This exercise uses 10 films with (010) faces that contain arsenic. Their band gap and ionisation energy come from calculations with HSE06 in VASP 6.6.1. All structures were first relaxed. This was done with r2SCAN.

<table>
<tr><th>crystal</th><th>crystal structure</th><th>film</th><th>band gap (eV)</th><th>ionisation energy (eV)</th></tr>
<tr><td>In3Sb2As(010)</td><td>Imm2</td><td>20.3 Å</td><td>0.71</td><td>4.9</td></tr>
<tr><td>RuAs4(010)</td><td>P2_1/c</td><td>7.6 Å</td><td>0.42</td><td>5.1</td></tr>
<tr><td>FeAsSe(010)</td><td>P2_1/c</td><td>8.7 Å</td><td>0.26</td><td>4.6</td></tr>
<tr><td>Al3Sb2As(010)</td><td>Imm2</td><td>19.1 Å</td><td>1.30</td><td>5.3</td></tr>
<tr><td>GaIn4Sb3As2(010)</td><td>Cm</td><td>4.4 Å</td><td>1.83</td><td>5.3</td></tr>
<tr><td>In3SbAsP(010)</td><td>Imm2</td><td>4.4 Å</td><td>1.70</td><td>5.2</td></tr>
<tr><td>In5AsP3N(010)</td><td>Imm2</td><td>8.2 Å</td><td>0.98</td><td>5.3</td></tr>
<tr><td>Ga3In2As5(010)</td><td>Cm</td><td>8.2 Å</td><td>1.72</td><td>5.4</td></tr>
<tr><td>GaIn3Sb2As2(010)</td><td>Cm</td><td>11.0 Å</td><td>1.09</td><td>5.1</td></tr>
<tr><td>Al5SbAs2P2(010)</td><td>Imm2</td><td>8.1 Å</td><td>1.34</td><td>5.4</td></tr>
</table>

Sort the crystals by band gap. The ionisation energy then mostly grows as well. So a larger band gap tends to mean a higher ionisation energy. Not every pair follows the trend. Take GaIn4Sb3As2(010) and Al5SbAs2P2(010), with a band gap of 1.83 eV and 1.34 eV. The ionisation energy values are 5.3 eV and 5.4 eV. So the ionisation energy of GaIn4Sb3As2(010) is lower, against the trend.